Point defects in crystals that contain scandium and their calculated maximum gap near the Fermi level and substitution energy

The table below lists the maximum gap near the Fermi level and substitution energy of 11 point defects in crystals that contain scandium, which we calculate with LDA in Quantum ESPRESSO 7.5.

```
crystal     crystal structure                                                               defect  max. gap near the Fermi level (eV)  substitution energy (eV)
Sc3AlInN5                 R3m                                           Hg-doped, cell of 40 atoms                               0.581                       6.5
Sc3In2N5                 Immm                                           Sn-doped, cell of 30 atoms                               1.188                       5.6
Sc2AlInO6                  R3                                           Ge-doped, cell of 40 atoms                               3.298                       5.2
Sc2Al2InN5                R3m                                           Zn-doped, cell of 40 atoms                               1.141                       3.9
YScAl2N4                 P2/m                                           Zn-doped, cell of 32 atoms                               0.781                       3.6
Sc3InN4                  Cmmm                                           Hg-doped, cell of 32 atoms                               0.380                       3.2
ScIn3O6                    R3                                           Zn-doped, cell of 40 atoms                               2.211                       2.7
Sc2AlInN4                P2/m  Ti-doped, −0.5% biaxial strain in the (001) plane, cell of 32 atoms                               1.163                       0.9
ScAlN2                   R-3m   Zr-doped, +2% biaxial strain in the (0001) plane, cell of 32 atoms                               0.235                       0.2
ScGaIn4N6                P3m1                                           Ge-doped, cell of 36 atoms                               0.214                      -0.3
ScAlInN3                 P3m1                                            O-doped, cell of 24 atoms                               1.724                      -2.0
```

We find no clear connection between the maximum gap near the Fermi level and the substitution energy of these crystals. Hg-doped Sc3AlInN5 has the highest substitution energy in the table, 6.5 eV, and O-doped ScAlInN3 has the lowest, -2.0 eV. Only neutral defects appear, and the reference for exchanged atoms is the pure elements.